# Calculated values of band gaps for crystals of space group P2_13

For 8 crystals of space group P2_13, the band gaps were calculated with PBEsol, using Quantum ESPRESSO. The results are collected in the following table. The column with the mean atomic mass did not come from the calculations but from the formulas.

```
crystal  band gap (eV)  mean atomic mass (u)
SiO2              5.65                  20.0
CO2               4.15                  14.7
GeO2              3.27                  34.9
SnO2              2.17                  50.2
IrAsSe            1.20                 115.4
SrPtSi            0.00                 103.6
GaAu              0.00                 133.3
ZnPt              0.00                 130.2
```

No consistent rise or fall of the band gap appeared in the series CO2 4.15 eV, SiO2 5.65 eV, GeO2 3.27 eV, SnO2 2.17 eV, although only one element changed, down its group. The band gap and the mean atomic mass largely ran against each other: a larger band gap usually came with a lower mean atomic mass.

One exception was SiO2: its band gap was larger than that of CO2 (5.65 eV against 4.15 eV), yet its mean atomic mass, 20.0 u, was higher than the 14.7 u of CO2. Averaged over the 4 crystals that contain oxygen, the band gap came to 3.81 eV, against 0.30 eV for the remaining crystals. The band gaps from PBEsol were expected to lie below measured ones, as is usual for this method.